## Computed elastic constant C33 and elastic constant C11 for elemental crystals

For 10 elemental crystals, the table gives the elastic constant C33 and elastic constant C11 as obtained from PBE calculations carried out with VASP 6.6.1.

| crystal | C33 (GPa) | C11 (GPa) |
|---|---|---|
| S (P3_121) | 92.70 | 1.71 |
| Hg (R-3m) | 9.55 | 14.53 |
| Te (P3_121) | 63.08 | 28.80 |
| Ge (P4_32_12) | 78.43 | 137.66 |
| Ti (hcp) | 189.48 | 172.13 |
| Au (hcp) | 181.83 | 174.99 |
| Si (R-3) | 137.83 | 177.80 |
| Ti (P6/mmm) | 248.39 | 195.92 |
| Pd (hcp) | 248.73 | 224.81 |
| Ni (hcp) | 336.30 | 325.22 |

The highest elastic constant C33 in the table belongs to Ni (336.30 GPa), the lowest to Hg (9.55 GPa). The elastic constant C33 and the elastic constant C11 go roughly hand in hand: a higher elastic constant C33 usually comes with a higher elastic constant C11. S and Te show that the rule can fail. The elastic constant C33 is higher for S (92.70 GPa) than for Te (63.08 GPa), whereas the elastic constant C11 is lower for S (1.71 GPa) than for Te (28.80 GPa).